Calculated minimum direct gap and electron affinity for films with (010) faces

The table below lists minimum direct gap and electron affinity for 8 films with (010) faces. These are calculated values, obtained with HSEsol using VASP 6.6.1. All structures used here come from an earlier relaxation with PBEsol.

```
crystal,crystal structure,film,minimum direct gap (eV),electron affinity (eV)
TiSiO4(010),Cmmm,9.5 Å,1.94,6.5
TiSiN2O(010),Cc,11.6 Å,3.12,2.9
Sb4Te3Se3(010),C2/m,8.3 Å,1.27,4.1
SnPb2S3(010),Immm,8.8 Å,1.00,3.4
Sb2TeSeS(010),P2_1/m,4.1 Å,2.44,3.5
Si3GeC2(010),Cc,15.1 Å,1.02,5.0
ScTaO4(010),P2/c,11.4 Å,5.63,2.6
NaAgH2F4(010),C2/m,8.8 Å,4.68,2.5
```

TiSiO4(010) has the largest electron affinity, at 6.5 eV, while NaAgH2F4(010) has the smallest, at 2.5 eV. Crystals with a larger electron affinity tend to have a smaller minimum direct gap, though this is a tendency rather than a strict rule. TiSiO4(010) and SnPb2S3(010) are a case where the trend breaks. Although TiSiO4(010) has the larger electron affinity, at 6.5 eV versus 3.4 eV, its minimum direct gap is larger, at 1.94 eV versus 1.00 eV. The 3 crystals that contain silicon have a mean electron affinity of 4.8 eV, while the rest average 3.2 eV.